**Gallium-doped crystals that contain oxygen: calculated change in volume per atom, distance to the site's neighbours and maximum atomic spin moment**

Each of the 14 gallium-doped crystals that contain oxygen in the table was calculated with PBE in VASP 6.6.1, and the columns give the resulting change in volume per atom, distance to the site's neighbours and maximum atomic spin moment.

| crystal | crystal structure | defect | change in volume (%) | mean distance to neighbours (Å) | max. spin moment of an atom (μB) |
|---|---|---|---|---|---|
| NaYC2O6 | C2 | Ga-doped, cell of 30 atoms | 5.51 | 1.805 | 0.46 |
| V2Zn3O8 | Cmce | Ga-doped, cell of 26 atoms | -0.70 | 2.033 | 0.27 |
| ZrMnO3 | R3c | Ga-doped, cell of 40 atoms | -0.46 | 2.077 | 4.34 |
| HfTiGe2O8 | I-4m2 | Ga-doped, cell of 24 atoms | 0.87 | 1.858 | 0.10 |
| Fe3O4 | Fd-3m | Ga-doped, cell of 28 atoms | -0.05 | 1.898 | 3.91 |
| TiVO4 | Cmmm | Ga-doped, cell of 24 atoms | -0.68 | 2.001 | 0.79 |
| WMoPb2O8 | I-4 | Ga-doped, cell of 24 atoms | -0.80 | 2.714 | 0.41 |
| SiGeO4 | I-4 | Ga-doped, +2.25% biaxial strain in the (001) plane, cell of 24 atoms | 3.01 | 1.842 | 0.17 |
| HfMnO3 | R3c | Ga-doped, cell of 40 atoms | 0.51 | 2.303 | 4.37 |
| CaLa2RuO6 | R-3 | Ga-doped, cell of 40 atoms | -0.05 | 2.035 | 1.63 |
| GeO2 | C2 | Ga-doped, cell of 24 atoms | 2.75 | 1.838 | 0.16 |
| SiO2 | C2/c | Ga-doped, cell of 36 atoms | 3.28 | 1.826 | 0.16 |
| MgNi2O4 | I4_1/a | Ga-doped, cell of 28 atoms | -0.20 | 1.896 | 0.88 |
| TiO2 | Fd-3m | Ga-doped, cell of 24 atoms | 0.28 | 1.842 | 0.09 |

The distance to the site's neighbours ranges from 1.805 Å for Ga-doped NaYC2O6 to 2.714 Å for Ga-doped WMoPb2O8. Most crystals with a larger change in volume per atom show a smaller distance to the site's neighbours, although the pattern is not strict. Ga-doped HfMnO3 has a larger change in volume per atom than Ga-doped TiVO4 (0.51 % against -0.68 %), yet its distance to the site's neighbours is larger: 2.303 Å against 2.001 Å.